**Crystals that contain arsenic: density, mean nearest-neighbour distance and density of states near the Fermi level**

For 12 crystals that contain arsenic, the density, mean nearest-neighbour distance and density of states near the Fermi level were calculated with LDA, using SIESTA 5.4.2, and the results are collected in the table. The mean atomic mass in the table is not a calculated result but follows directly from the formula.

| crystal | structure | density (g/cm³) | mean nearest-neighbour distance (Å) | DOS within 0.2 eV of the Fermi level (states/eV per atom) | mean atomic mass (u) |
|---|---|---|---|---|---|
| AlBAsN | P3m1 | 3.934 | 2.074 | 0.1 | 32 |
| GaInSbAs | P3m1 | 5.621 | 2.599 | 0.1 | 95 |
| AlIn3AsP3 | Pmmm | 5.647 | 2.626 | 0.5 | 67 |
| Zn6As3P | R-3m | 5.668 | 2.442 | 0.2 | 65 |
| Ga3AsN2 | Imm2 | 6.072 | 2.026 | 0.0 | 52 |
| In2AsN | P3m1 | 6.285 | 2.284 | 0.2 | 80 |
| As4Te3 | R-3m | 6.435 | 2.793 | 0.1 | 97 |
| BaCu2AsP | I4mm | 6.624 | 2.533 | 0.4 | 74 |
| GaBBiAs | R3m | 7.434 | 2.284 | 0.4 | 91 |
| NbAs | NiAs type | 8.082 | 2.613 | 0.5 | 84 |
| InTlAs2 | P4/mmm | 8.165 | 2.866 | 0.4 | 117 |
| CoAs | NiAs type | 8.498 | 2.367 | 0.6 | 67 |

The mean nearest-neighbour distance and the mean atomic mass move mostly in the same direction: a larger mean nearest-neighbour distance usually goes with a higher mean atomic mass. AlIn3AsP3 and GaBBiAs go against this tendency: AlIn3AsP3 has the larger mean nearest-neighbour distance (2.626 Å against 2.284 Å), yet its mean atomic mass is lower, 67 u against 91 u.

A further exception is Zn6As3P: its mean nearest-neighbour distance of 2.442 Å is larger than that of In2AsN (2.284 Å), yet its mean atomic mass of 65 u is lower than that of In2AsN, which is 80 u. The largest mean nearest-neighbour distance in this set belongs to InTlAs2 (2.866 Å) and the smallest to Ga3AsN2 (2.026 Å).